## Table of point defects in crystals that contain germanium with their maximum gap near the Fermi level and maximum atomic spin moment

Calculations with LDA, run in VASP, provide the maximum gap near the Fermi level and maximum atomic spin moment of the 10 point defects in crystals that contain germanium in the table below. The crystal structures come from an earlier relaxation with PBE.

| crystal | crystal structure | defect | max. gap near the Fermi level (eV) | max. spin moment of an atom (μB) |
|---|---|---|---|---|
| Zr3GeO8 | I-42m | Zr vacancy (8-fold site), cell of 23 atoms | 4.18 | 0.0 |
| Si3Ge3N8 | C2 | B-doped, cell of 28 atoms | 2.64 | 0.1 |
| HfTiGe2O8 | I-4m2 | Ga-doped, cell of 24 atoms | 2.80 | 0.1 |
| Al4GeO8 | C2/m | 12.5% Zn | 3.31 | 0.2 |
| Ge2AsP | – | 11.1% Si, sheet | 0.93 | 0.2 |
| Mg2SiGeN4 | Pc | C-doped, cell of 32 atoms | 2.53 | 0.3 |
| Si2GeN4 | Pm | Si vacancy (site 4 of 4), cell of 27 atoms | 2.57 | 0.3 |
| GeC7 | P-43m | H interstitial, cell of 65 atoms | 1.19 | 0.3 |
| GeSnO4 | Pmn2_1 | Ge vacancy, cell of 23 atoms | 1.04 | 0.6 |
| Ge5SnN8 | Pm | Ge vacancy (site 1 of 5), cell of 27 atoms | 0.70 | 0.7 |

Of all entries, the Zr vacancy in Zr3GeO8 has the largest maximum gap near the Fermi level, at 4.18 eV, and the Ge vacancy in Ge5SnN8 the smallest maximum gap near the Fermi level, at 0.70 eV. As a rule, the maximum gap near the Fermi level is smaller where the maximum atomic spin moment is larger. C-doped Mg2SiGeN4 runs against this tendency: its maximum atomic spin moment is larger than that of Ge2AsP with 11.1% Si (0.3 μB against 0.2 μB), yet its maximum gap near the Fermi level is larger (2.53 eV against 0.93 eV). Crystals that contain oxygen, 4 in this table, reach a mean maximum gap near the Fermi level of 2.83 eV, while the others average 1.76 eV.